Below are calculated surface energy and work function for 11 films with (10-10) faces. The calculations used r2SCAN and ran in VASP.

| crystal | crystal structure | film | surface energy (J/m²) | work function (eV) |
|---|---|---|---|---|
| Hf2TiC3(10-10) | P-3m1 | 8.3 Å | 4.154 | 3.685 |
| TaW6(10-10) | R-3 | 3.4 Å | 3.591 | 4.645 |
| ZrOs2(10-10) | P6_3/mmc | 13.4 Å | 2.920 | 3.939 |
| ZrTi2N3(10-10) | P-3m1 | 5.3 Å | 2.745 | 4.094 |
| Ta6Nb(10-10) | R-3 | 10.6 Å | 2.641 | 4.393 |
| FeCo8Ni3(10-10) | P-31m | 7.4 Å | 2.568 | 4.392 |
| VMoN2(10-10) | P-3m1 | 4.8 Å | 2.196 | 4.549 |
| Ti3In3Ir2(10-10) | P-62m | 12.6 Å | 1.846 | 4.183 |
| CoCuSn2(10-10) | P-3m1 | 10.3 Å | 1.173 | 4.377 |
| LaInPt(10-10) | P-62m | 6.6 Å | 1.148 | 2.638 |
| BaAu5(10-10) | P6/mmm | 8.0 Å | 1.018 | 4.382 |

Does the work function follow the surface energy here? Not in any clear way. At the top for surface energy stands Hf2TiC3(10-10), with 4.154 J/m². At the bottom stands BaAu5(10-10), with 1.018 J/m².